For 16 crystals that contain hafnium, GPAW 26.7.0 calculations at the PBE level give the minimum direct gaps shown below. The geometries come from an earlier relaxation with PBEsol. The mean atomic mass is not a calculated result. It follows from the formula.

```
crystal,mean atomic mass (u),minimum direct gap (eV)
ZrHf4O10 (C2/m),64.34,3.73
BaSrHfTiO6 (F-43m),54.73,2.54
ZrHf2Pb3O9 (P4/mmm),80.92,2.44
ZrHfSn2O6 (R3m),60.31,2.69
HfO2 (P3_121),70.16,4.61
HfO2 (Pbca),70.16,4.06
Hf2SiGeO8 (Cmmm),48.81,1.68
Ba2ZrHfO6 (Fm-3m),64.04,3.22
BaSrHf2O6 (Cmmm),67.79,3.82
HfAg4Se2S2 (P-42_1m),92.45,1.30
Zr2HfGeO8 (Pmm2),46.80,1.13
Hf3Ge3N8 (Imm2),61.82,1.08
Sr3ZrHf2O9 (P4/mmm),57.00,3.81
ScHf2AgO6 (I-42m),60.58,2.21
Hf3N4 (Fd-3m),84.50,1.07
Zr2HfTiO8 (Pmm2),44.73,2.30
```

The minimum direct gap is largest for HfO2 (P3_121), at 4.61 eV, and smallest for Hf3N4, at 1.07 eV. Sorting by mean atomic mass leaves the minimum direct gap without a clear pattern. Averaged over the 13 crystals that contain oxygen, the minimum direct gap is 2.94 eV. Over the remaining crystals it is 1.15 eV.